I used SIESTA with RPBE to calculate the mean nearest-neighbour distance, Fermi velocity and net spin moment per atom of the 9 crystals of two elements in this table.

| crystal | structure | mean nearest-neighbour distance (Å) | mean Fermi velocity (×10⁵ m/s) | net moment per atom (μB) |
|---|---|---|---|---|
| NbNi3 | Cu3Au type | 2.6255 | 1.528 | 0.170 |
| CoPt | CsCl type | 2.6394 | 2.385 | 1.179 |
| Co3Cu | Cmmm | 2.5251 | 2.566 | 1.293 |
| Co2Si | antifluorite | 2.3044 | 2.790 | 0.284 |
| Co3Rh | Cmmm | 2.5813 | 2.794 | 1.495 |
| Co3Ir | Cmmm | 2.5834 | 2.928 | 1.380 |
| FePt | CsCl type | 2.6735 | 3.035 | 1.757 |
| Ta2Co | antifluorite | 2.5855 | 3.340 | 0.270 |
| AgRu | WC type | 2.7793 | 4.101 | 0.606 |

I get the largest net spin moment per atom for FePt, at 1.757 μB, and the smallest net spin moment per atom for NbNi3, at 0.170 μB. In this set, knowing the net spin moment per atom of a crystal tells me little about its Fermi velocity.